For 12 crystals of space group C2/m, the minimum direct gaps were computed with r2SCAN in VASP. The table shows them. The geometries come from a prior relaxation with LDA. For completeness: the mean atomic mass is derived from the formula alone.

<table>
<tr><th>crystal</th><th>mean atomic mass (u)</th><th>minimum direct gap (eV)</th></tr>
<tr><td>Si5Ge</td><td>36</td><td>0.7</td></tr>
<tr><td>YSc5N6</td><td>33</td><td>1.1</td></tr>
<tr><td>Al2O3</td><td>20</td><td>6.0</td></tr>
<tr><td>AgBiO2</td><td>87</td><td>2.2</td></tr>
<tr><td>Si3Ge</td><td>39</td><td>1.1</td></tr>
<tr><td>Ti3SnO8</td><td>33</td><td>2.2</td></tr>
<tr><td>CaHfH6</td><td>28</td><td>0.7</td></tr>
<tr><td>Y2Sc2InN5</td><td>45</td><td>1.6</td></tr>
<tr><td>In2Si2O7</td><td>36</td><td>3.8</td></tr>
<tr><td>Li2HfO3</td><td>40</td><td>5.3</td></tr>
<tr><td>BaHfH6</td><td>40</td><td>0.5</td></tr>
<tr><td>Ta2O5</td><td>63</td><td>2.6</td></tr>
</table>

The minimum direct gap ranges from 0.5 eV for BaHfH6 to 6.0 eV for Al2O3. I see no clear link between the minimum direct gap and the mean atomic mass here.